### Point defects in crystals that contain sulfur compared by maximum atomic spin moment and gap between filled and empty levels

None of the numbers in this table were measured. They are the maximum atomic spin moment and gap between filled and empty levels of 8 point defects in crystals that contain sulfur, computed with HSE03 in VASP. Before these calculations, each structure was relaxed with another method, r2SCAN.

| crystal | crystal structure | defect | max. spin moment of an atom (μB) | gap between filled and empty levels (eV) |
|---|---|---|---|---|
| Cd6TeSe2S3 | Cm | Cd vacancy (site 6 of 6), cell of 35 atoms | 0.234 | 0.00 |
| Cd3Hg3Se4S2 | P3m1 | Hg vacancy (site 2 of 3), cell of 35 atoms | 0.000 | 0.00 |
| Mg2Zn2Se3S | P3m1 | P-doped, cell of 32 atoms | 0.279 | 0.00 |
| MoS2 | – | 7.14% I, sheet | 0.353 | 0.00 |
| Cu2WS4 | – | 12.5% As, sheet | 0.257 | 0.60 |
| Mg2SeS | R3m | Mg vacancy (next to 3 S and 1 Se), cell of 31 atoms | 0.386 | 0.68 |
| Sb2S3 | – | Sb-on-S antisite (2-fold site), sheet, cell of 30 atoms | 0.320 | 0.92 |
| CrCuS2 | R3m | S interstitial, cell of 29 atoms | 3.117 | 1.01 |

- Of the crystals in the table, 4 contain selenium. Their mean gap between filled and empty levels is 0.17 eV, against 0.63 eV for the others.
- There is a general tendency in the table for a larger gap between filled and empty levels to go along with a larger maximum atomic spin moment.
- One exception is Cu2WS4 with 12.5% As. Its gap between filled and empty levels of 0.60 eV is larger than the 0.00 eV of MoS2 with 7.14% I, but its maximum atomic spin moment, at 0.257 μB, is smaller than that of MoS2 with 7.14% I, at 0.353 μB.